Calculated band gaps for crystals that contain lead

This table collects calculated band gaps for 8 crystals that contain lead, obtained with r2SCAN+rVV10 in VASP 6.6.1. The calculations used crystal structures that had been relaxed beforehand with rev-vdW-DF2. The mean atomic mass was not calculated with the method above. It follows from the chemical formula.

```
crystal           band gap (eV)  mean atomic mass (u)
ZnPbS2 (R-3m)               0.3                    84
Ge2PbC3 (P3m1)              0.0                    65
PbBi2Te4 (R-3m)             0.7                   162
PbSb2Te4 (R-3m)             0.3                   137
NiPb2N2 (I4/mmm)            0.0                   100
PbBrF (P4/nmm)              3.0                   102
Pb2SeS (P4mm)               0.5                   131
Si2PbS (Cm)                 0.0                    74
```

The mean atomic mass and the band gap tend to rise together: a higher mean atomic mass usually goes with a larger band gap. The tendency does not hold for PbSb2Te4 and PbBrF. Although the mean atomic mass of PbSb2Te4 is higher (137 u against 102 u), its band gap is smaller (0.3 eV against 3.0 eV). With a mean atomic mass of 100 u, NiPb2N2 is very close to PbBrF (102 u), but its band gap of 0.0 eV differs clearly from the 3.0 eV of PbBrF.